Nitrogen interstitials: maximum shift of a host atom, maximum atomic spin moment and defect formation energy

The maximum shift of a host atom, maximum atomic spin moment and defect formation energy in this table come from PBE calculations in VASP and cover 14 nitrogen interstitials.

```
crystal     crystal structure                            defect  max. shift of a host atom (Å)  max. spin moment of an atom (μB)  defect formation energy (eV)
MnB2                   P6/mmm  N interstitial, cell of 25 atoms                          0.391                             1.957                          4.78
Al2Ga3InN6               P3m1  N interstitial, cell of 37 atoms                          0.820                             0.409                          3.86
AlGa2N3                  P3m1  N interstitial, cell of 37 atoms                          0.605                             0.407                          4.13
AlN                  wurtzite  N interstitial, cell of 49 atoms                          0.595                             0.378                          4.74
GaN               zinc blende  N interstitial, cell of 33 atoms                          0.646                             0.359                          4.81
LiZnN            half-Heusler  N interstitial, cell of 49 atoms                          0.716                             0.319                          3.11
AlGaIn2N4                  Pm  N interstitial, cell of 33 atoms                          0.623                             0.307                          3.18
Al3InN4                 P-43m  N interstitial, cell of 33 atoms                          0.709                             0.279                          3.89
Sc3InN4                I4/mmm  N interstitial, cell of 33 atoms                          0.602                             0.236                          3.58
YN                zinc blende  N interstitial, cell of 33 atoms                          0.996                             0.230                          4.80
YSc2InN4                I-4m2  N interstitial, cell of 33 atoms                          0.702                             0.229                          2.59
Sc4InN5                  Immm  N interstitial, cell of 31 atoms                          0.634                             0.218                          3.52
Ti5SiN8                   I-4  N interstitial, cell of 29 atoms                          0.827                             0.201                          1.93
InNi3              Cu3Au type  N interstitial, cell of 33 atoms                          0.044                             0.038                         −0.75
```

The largest maximum shift of a host atom in the table belongs to the N interstitial in YN (0.996 Å), the smallest to the N interstitial in InNi3 (0.044 Å). I see no clear relation between maximum shift of a host atom and maximum atomic spin moment in this table.

The defect energies assume neutral defects and atoms taken from or given to the pure elements.